Formation energy, volume per atom and density across crystals of space group P3m1

We calculated the formation energy, volume per atom and density of 17 crystals of space group P3m1. The method was PBE, and the runs were done in Quantum ESPRESSO 7.5. One column is different. The mean atomic mass comes from the formula, not from the calculations.

| crystal | mean atomic mass (u) | formation energy (eV/atom) | volume per atom (Å³) | density (g/cm³) |
|---|---|---|---|---|
| LuScO3 | 53.6 | -3.507 | 11.85 | 7.509 |
| Cs2KScV2O8 | 41.4 | -2.553 | 17.78 | 3.868 |
| Cs3SbAsCl9 | 65.3 | -1.424 | 34.38 | 3.155 |
| TiNbVN3 | 39.0 | -1.235 | 9.81 | 6.593 |
| La3Sc2InN6 | 58.8 | -1.098 | 15.24 | 6.405 |
| K2NaNb3S9 | 44.6 | -0.944 | 23.98 | 3.086 |
| NbCrN2 | 43.2 | -0.599 | 11.82 | 6.073 |
| ScInAsN | 62.2 | -0.569 | 20.82 | 4.958 |
| SrGaGeH | 57.7 | -0.485 | 19.61 | 4.889 |
| HfVWC3 | 74.9 | -0.424 | 10.63 | 11.697 |
| ZrHf3V2Re6 | 153.8 | -0.410 | 17.12 | 14.922 |
| WMo7N8 | 60.5 | -0.405 | 10.12 | 9.922 |
| ScGa2B3P6 | 33.6 | -0.201 | 16.47 | 3.383 |
| Al3CuAg | 50.5 | -0.051 | 16.54 | 5.066 |
| SiGe | 50.4 | 0.023 | 21.94 | 3.811 |
| MgAl2GeC | 32.6 | 0.148 | 15.71 | 3.444 |
| CdGeSbN | 80.2 | 0.271 | 22.86 | 5.827 |

The volume per atom and the density tend to go opposite ways. A larger volume per atom usually comes with a lower density. There can be exceptions. Compare CdGeSbN with ScGa2B3P6. The volume per atom is 22.86 Å³ for CdGeSbN and 16.47 Å³ for ScGa2B3P6. The density is 5.827 g/cm³ for CdGeSbN and 3.383 g/cm³ for ScGa2B3P6. So here the trend breaks, since the density of CdGeSbN is higher. CdGeSbN is the denser of the two. This is despite its larger volume per atom. The whole reason is atomic mass: 80.2 u on average for CdGeSbN, 33.6 u for ScGa2B3P6. Density is mean atomic mass over volume per atom. One more exception involves ZrHf3V2Re6 and NbCrN2. On volume per atom, ZrHf3V2Re6 is ahead with the larger value: 17.12 Å³ against 11.82 Å³. On density, though, ZrHf3V2Re6 comes out higher: 14.922 g/cm³ against 6.073 g/cm³. ZrHf3V2Re6 has the larger volume per atom, yet it is denser than NbCrN2. The reason is its heavier atoms. Their mean mass is 153.8 u, against 43.2 u for NbCrN2. Density is mean atomic mass over volume per atom. So the mass difference outweighs the volume difference. Cs3SbAsCl9 has the largest volume per atom here, 34.38 Å³. TiNbVN3 has the smallest, 9.81 Å³.